**Calculated ionisation energy, electron affinity, minimum direct gap and surface energy of films that contain oxygen**

Using SIESTA with PBE, the ionisation energy, electron affinity, minimum direct gap and surface energy were computed for 10 films that contain oxygen. The table below summarises the results.

```
crystal         crystal structure    film  ionisation energy (eV)  electron affinity (eV)  minimum direct gap (eV)  surface energy (J/m²)
Y2O3(0001)                   R-3c   5.1 Å                    3.17                    0.59                      2.9                   1.35
LaLuO3(11-20)                P3m1   7.5 Å                    3.89                    0.74                      3.4                   1.11
Bi2SeO2(101)               I4/mmm   7.5 Å                    4.69                    3.03                      1.8                   0.46
Y2ScNbO7(010)                  Cm   4.8 Å                    4.73                    1.26                      3.5                   1.27
Ta2O5(010)                   Cmmm  13.0 Å                    5.33                    4.45                      1.9                   0.66
SrCaTi2O6(100)              I-42m  10.9 Å                    5.92                    3.33                      2.6                   0.96
NaNbO3(10-11)                 R-3  13.4 Å                    6.20                    2.44                      3.9                   0.66
YAlO3(11-20)                 R-3c   8.0 Å                    6.30                    2.38                      3.9                   1.36
GaInO3(100)                  C2/m  12.9 Å                    6.61                    5.09                      1.6                   0.46
HfSnO4(100)                  Cmmm   6.8 Å                    7.57                    5.95                      1.6                   0.74
```

A smaller electron affinity was usually found in the crystals whose minimum direct gap was larger. One exception was NaNbO3(10-11), whose minimum direct gap of 3.9 eV was larger than the 2.9 eV of Y2O3(0001), while its electron affinity, 2.44 eV, was larger than that of Y2O3(0001), 0.59 eV. Averaged over the 3 crystals that contain yttrium, the minimum direct gap was 3.4 eV, and over the remaining ones 2.4 eV.